### Crystals of space group R-3: bulk modulus, transverse speed of sound, density and mean nearest-neighbour distance

The bulk modulus, transverse speed of sound, density and mean nearest-neighbour distance in this table came from SevenNet-0+D3(BJ) calculations run in SevenNet, one for each of the 10 crystals of space group R-3.

| crystal | bulk modulus (GPa) | transverse speed of sound (km/s) | density (g/cm³) | mean nearest-neighbour distance (Å) |
|---|---|---|---|---|
| ScGaIn2O6 | 171.1 | 3.2 | 6.128 | 2.04 |
| Li8GeO6 | 111.4 | 4.5 | 3.126 | 1.91 |
| GaInO3 | 177.2 | 3.1 | 6.779 | 2.00 |
| AlGaIn2O6 | 149.8 | 3.4 | 6.547 | 1.97 |
| Na2Sr6BiSbO12 | 90.1 | 3.0 | 5.495 | 2.22 |
| LiTa2CuO6 | 181.5 | 3.0 | 8.032 | 1.99 |
| LiBiO3 | 71.0 | 1.9 | 7.022 | 2.11 |
| KTaO3 | 75.3 | 2.3 | 5.828 | 2.08 |
| La2AlGaO6 | 171.6 | 2.9 | 6.851 | 2.02 |
| Lu4Ti3O12 | 155.8 | 3.2 | 8.269 | 2.00 |

- Looking down the transverse speed of sound column, Li8GeO6 came out on top with 4.5 km/s, while LiBiO3 was at the other end with 1.9 km/s.
- On the whole, transverse speed of sound and mean nearest-neighbour distance pulled in opposite directions here. Where the transverse speed of sound was higher, the mean nearest-neighbour distance was mostly smaller.
- Take ScGaIn2O6 and LiTa2CuO6. ScGaIn2O6 had a higher transverse speed of sound (3.2 km/s vs. 3.0 km/s) but a larger mean nearest-neighbour distance (2.04 Å vs. 1.99 Å), which went against the trend.